# Worked example on films that contain palladium: density of states near the Fermi level and work function

Using the unnamed code with HSE06, the density of states near the Fermi level and work function were calculated for each of 15 films that contain palladium, and the table records the results. We took the crystal structures as previously relaxed with r2SCAN.

| crystal | crystal structure | film | DOS within 0.2 eV of the Fermi level (states/eV per atom) | work function (eV) |
|---|---|---|---|---|
| AuPd2Te6(11-20) | P-31m | 14.2 Å | 0.3 | 4.61 |
| AlPd(110) | P2_13 | 13.7 Å | 0.3 | 4.58 |
| ScPd7As2(100) | I4/mmm | 4.0 Å | 0.3 | 4.38 |
| ZrPd7As2(100) | I4/mmm | 8.1 Å | 0.3 | 4.47 |
| ScInPdPt(110) | F-43m | 6.9 Å | 0.4 | 4.21 |
| SrPdP(11-20) | P6_3/mmc | 6.1 Å | 0.4 | 3.07 |
| BaPdAs(11-20) | P-6m2 | 6.5 Å | 0.4 | 2.91 |
| TaPd8(100) | I4/mmm | 4.1 Å | 0.4 | 4.37 |
| BaPdSiGe2(100) | I4mm | 4.5 Å | 0.5 | 3.53 |
| V4Pd5(001) | I4/mmm | 7.4 Å | 0.5 | 4.29 |
| AlPd8(001) | I4/mmm | 3.9 Å | 0.6 | 4.81 |
| Ti2Pd(101) | I4/mmm | 14.7 Å | 0.6 | 3.17 |
| Ta8Pd(100) | I4/mmm | 19.3 Å | 0.7 | 3.82 |
| Ag2Pd7(10-10) | P-31m | 8.3 Å | 0.9 | 4.55 |
| PdPt2(110) | I4/mmm | 5.9 Å | 1.0 | 5.50 |

At one end of the range stood PdPt2(110), with a work function of 5.50 eV, the largest work function in the table. At the other end stood BaPdAs(11-20), with 2.91 eV. Sorting the crystals by density of states near the Fermi level left their work function values in no recognisable order.